The densities of states near the Fermi level shown in the table for 13 crystals that contain copper are not measured but computed, using r2SCAN-L as implemented in VASP. The structures used here were not relaxed with the same method but had been relaxed beforehand with r2SCAN. The mean atomic mass requires no calculation of the crystal at all, since it follows from the formula.

```
crystal     structure  DOS within 0.2 eV of the Fermi level (states/eV per atom)  mean atomic mass (u)
SrCu2O3          Cmmm                                                      0.323                  43.8
GaInCuO4          R3m                                                      0.263                  44.6
AlNiCu           Imma                                                      0.509                  49.7
AlCu8          I4/mmm                                                      0.323                  59.5
Ba2CuO3          Immm                                                      0.120                  64.4
Cu2Ge           P-62m                                                      0.305                  66.6
Ni3Cu3Sn2          Pm                                                      0.484                  75.5
BaCu4As2         R-3m                                                      0.239                  77.3
Cu3Sn            Pmmn                                                      0.266                  77.3
ZnCu2PbSe4        I-4                                                      0.317                  89.4
Zr2CuSb3        P-4m2                                                      0.529                 101.9
Cu3SbTe4         C2/m                                                      0.414                 102.8
InCuTe2           R3m                                                      0.112                 108.4
```

The density of states near the Fermi level ranges from 0.112 states/eV per atom for InCuTe2 up to 0.529 states/eV per atom for Zr2CuSb3, so these two crystals mark the lowest and the highest density of states near the Fermi level in the table. Comparing the mean atomic mass with the density of states near the Fermi level across the table, we find no consistent pattern connecting them.